**Calculated effective electron mass, band gap and effective hole mass for crystals of four elements**

Here we list effective electron mass, band gap and effective hole mass for 6 crystals of four elements. The calculations used TASK and were run in GPAW. Before these calculations, all structures had been relaxed with PBEsol. Unlike the other values, the mean atomic mass does not come from the calculations. It is fixed by the formula.

| crystal | structure | electron mass (mₑ) | mean atomic mass (u) | band gap (eV) | hole mass (mₑ) |
|---|---|---|---|---|---|
| Cd2Hg2SeS3 | P3m1 | 0.12 | 100 | 0.9 | 0.3 |
| ZnBeCdTe3 | P3m1 | 0.18 | 95 | 2.5 | 0.3 |
| KLiMgTe2 | I-4m2 | 0.37 | 65 | 3.9 | 0.7 |
| Cd6TeSe3S2 | P31m | 0.17 | 92 | 2.3 | 0.4 |
| SiGe2SnO8 | Imm2 | 0.31 | 35 | 3.3 | 1.3 |
| SrCdAsBr | Pmm2 | 0.30 | 89 | 0.8 | 0.8 |

- In most cases, the effective hole mass is smaller where the mean atomic mass is higher. This is a tendency, not a rule.
- Compare SrCdAsBr and KLiMgTe2. SrCdAsBr has the higher mean atomic mass, 89 u against 65 u. But its effective hole mass is larger, 0.8 mₑ against 0.7 mₑ.
- For the 3 crystals that contain tellurium, the effective hole mass averages 0.5 mₑ. For the remaining crystals it averages 0.8 mₑ.

Whether a crystal can be made is not shown by these calculations. Some entries are known only in theory.